## Maximum atomic spin moment and maximum gap near the Fermi level of point defects in crystals that contain sulfur

For 12 point defects in crystals that contain sulfur, the maximum atomic spin moment and maximum gap near the Fermi level were calculated with r2SCAN in GPAW and are given in the table.

```
crystal	crystal structure	defect	max. spin moment of an atom (μB)	max. gap near the Fermi level (eV)
MgS	wurtzite	Mg vacancy, cell of 35 atoms	0.26	3.679
ZnS	zinc blende	Ga-doped, cell of 32 atoms	0.24	2.120
Li3NbS4	P-43m	6.25% As	0.27	2.026
CuBS2	I-42d	Be-doped, cell of 32 atoms	0.07	1.980
Al2GaInS6	R3	Cd-doped, cell of 30 atoms	0.07	1.766
AlInS3	P6_3/mmc	In vacancy, cell of 29 atoms	0.29	1.593
Li3SbS3	R-3	Si-doped, cell of 28 atoms	0.27	1.444
InS	–	12.5% P, sheet	0.22	1.103
CdS	wurtzite	Au-doped, cell of 36 atoms	0.27	1.054
NbS2I2	–	25% Te, sheet	0.32	0.813
CrCuS2	R3m	Pb-doped, cell of 28 atoms	2.81	0.371
AgGaS2	I-42d	25% Pt	0.53	0.228
```

Maximum gap near the Fermi level and maximum atomic spin moment tend to move in opposite directions in this table. An exception: Li3NbS4 with 6.25% As, with maximum gap near the Fermi level 2.026 eV, has a maximum atomic spin moment of 0.27 μB, while InS with 12.5% P, with maximum gap near the Fermi level 1.103 eV, has 0.22 μB. So Li3NbS4 with 6.25% As has the larger maximum gap near the Fermi level, but its maximum atomic spin moment is larger. Maximum gap near the Fermi level ranges from 0.228 eV for AgGaS2 with 25% Pt to 3.679 eV for the Mg vacancy in MgS.